This brief covers 10 crystals that contain gallium. Their volume per atom, band gap and density, as listed in the table, were calculated with rVV10 in Quantum ESPRESSO 7.5. The mean atomic mass is not a calculated result but follows directly from the chemical formula.

| crystal | volume per atom (Å³) | band gap (eV) | mean atomic mass (u) | density (g/cm³) |
|---|---|---|---|---|
| Ga2PN (P-6m2) | 20.744 | 0.0 | 46.1 | 3.69 |
| GaP (wurtzite) | 20.985 | 1.2 | 50.3 | 3.98 |
| AlGa2As3 (P3m1) | 24.093 | 0.3 | 65.2 | 4.49 |
| GaN (P-6m2) | 14.223 | 1.0 | 41.9 | 4.89 |
| Al2GaInN4 (P-42m) | 12.312 | 1.6 | 36.8 | 4.97 |
| AlGa2N3 (P3m1) | 11.578 | 2.0 | 34.7 | 4.98 |
| NbGaN2 (P3m1) | 13.043 | 0.0 | 47.7 | 6.07 |
| AlGa4InN6 (Cmm2) | 11.482 | 0.6 | 42.1 | 6.08 |
| Nb2GaC (P6_3/mmc) | 14.812 | 0.0 | 66.9 | 7.50 |
| Ta2GaC (P6_3/mmc) | 14.575 | 0.0 | 110.9 | 12.64 |

A higher mean atomic mass is, for the most part, accompanied by a smaller band gap. The tendency does not hold for AlGa2As3 compared with Ga2PN. Although the mean atomic mass of AlGa2As3 is higher, 65.2 u as opposed to 46.1 u, its band gap of 0.3 eV is larger than the 0.0 eV of Ga2PN. Of the crystals listed, 4 contain aluminium. Their mean band gap is 1.1 eV, while that of the others is 0.4 eV.